### Computed ionisation energy and electron affinity for films that contain tellurium

The 10 films that contain tellurium in the table below were treated with PBEsol in GPAW 26.7.0, and their calculated ionisation energy and electron affinity are listed. Structural relaxation had been performed separately, using PBE, before the properties were calculated.

```
crystal,crystal structure,film,ionisation energy (eV),electron affinity (eV)
Bi2Sb2Te3Se3(010),Cm,4.2 Å,4.8,3.224
SrPbTe2(11-20),R-3m,7.1 Å,4.0,3.511
ZrTe(11-20),WC type,7.6 Å,3.9,3.819
ZnCdTe2(11-20),R3m,9.0 Å,5.3,3.867
HgZnTe2(11-20),P3m1,6.8 Å,5.4,3.952
Ge2Sb2Te5(010),Cm,12.2 Å,4.5,3.987
CdTe(11-20),wurtzite,11.7 Å,5.4,4.063
AgInTe2(100),P-42_1m,7.3 Å,5.0,4.282
Sn2TeS3(110),Imm2,10.9 Å,5.4,5.264
TeS3(111),Im-3m,4.8 Å,5.9,5.858
```

In general, the ionisation energy tends to be higher where the electron affinity is larger. This tendency is not without exceptions. AgInTe2(100) has a larger electron affinity than HgZnTe2(11-20) (4.282 eV against 3.952 eV), yet its ionisation energy is lower (5.0 eV against 5.4 eV). ZrTe(11-20) and ZnCdTe2(11-20) have almost the same electron affinity (3.819 eV and 3.867 eV) but clearly different values of the ionisation energy (3.9 eV and 5.3 eV).